**Computed mean nearest-neighbour distance and elastic constant C13 in crystals that contain lithium**

For 14 crystals that contain lithium, the mean nearest-neighbour distance and elastic constant C13 were calculated with MACE-MPA-0 in MACE 0.3.16, and the results are collected in the table.

| crystal | structure | mean nearest-neighbour distance (Å) | C13 (GPa) |
|---|---|---|---|
| Li7AuO4 | R-3m | 1.85 | 20.92 |
| LiCuO2 | R-3m | 2.05 | 62.89 |
| Li2TaAsO6 | R-3 | 1.90 | 111.89 |
| LiGaS2 | R3m | 2.43 | 17.22 |
| Li2ScTaIr4 | R-3m | 2.62 | 109.36 |
| LiPb2BiO6 | R3 | 2.20 | 41.88 |
| Li2HfN2 | P-3m1 | 2.11 | 65.54 |
| Li4TaNbVBiO12 | R3 | 1.94 | 57.59 |
| Ba2Li2Mg2O5 | P-3m1 | 2.28 | 55.21 |
| Li2MgSi2O6 | R-3 | 1.73 | −11.20 |
| Li16Ta2P8O | R-3 | 2.35 | 29.17 |
| LiInS | P4/mmm | 2.57 | 3.54 |
| LiAlS2 | P3m1 | 2.25 | 21.65 |
| LiAl3 | I4/mmm | 2.84 | 44.25 |

The largest mean nearest-neighbour distance in the table belongs to LiAl3 (2.84 Å), the smallest to Li2MgSi2O6 (1.73 Å). The mean nearest-neighbour distance does not follow the elastic constant C13 in any clear way for these crystals.